### Table of calculated maximum atomic spin moment and gap between filled and empty levels: point defects in crystals that contain germanium

Using VASP with r2SCAN, we calculated the maximum atomic spin moment and gap between filled and empty levels of 6 point defects in crystals that contain germanium. The table summarizes the values. Structural relaxation was done in advance with PBE, and these calculations start from the relaxed structures.

| crystal | crystal structure | defect | max. spin moment of an atom (μB) | gap between filled and empty levels (eV) |
|---|---|---|---|---|
| Si3Ge2C | P3m1 | Ge vacancy (site 1 of 4), cell of 35 atoms | 0.0 | 0.000 |
| GeSiC2 | R3m | C vacancy (next to 3 Ge and 1 Si), cell of 27 atoms | 0.2 | 0.000 |
| Si2GeO6 | C2 | 12.5% Al | 0.2 | 0.037 |
| SiGeO4 | I-4 | Ga-doped, +2.25% biaxial strain in the (001) plane, cell of 24 atoms | 0.2 | 0.000 |
| Si2GeN4 | P2_1/m | 6.25% C | 0.4 | 1.120 |
| Si3GeO8 | Cmmm | 6.25% N | 0.6 | 1.828 |

In most cases, a larger gap between filled and empty levels goes together with a larger maximum atomic spin moment.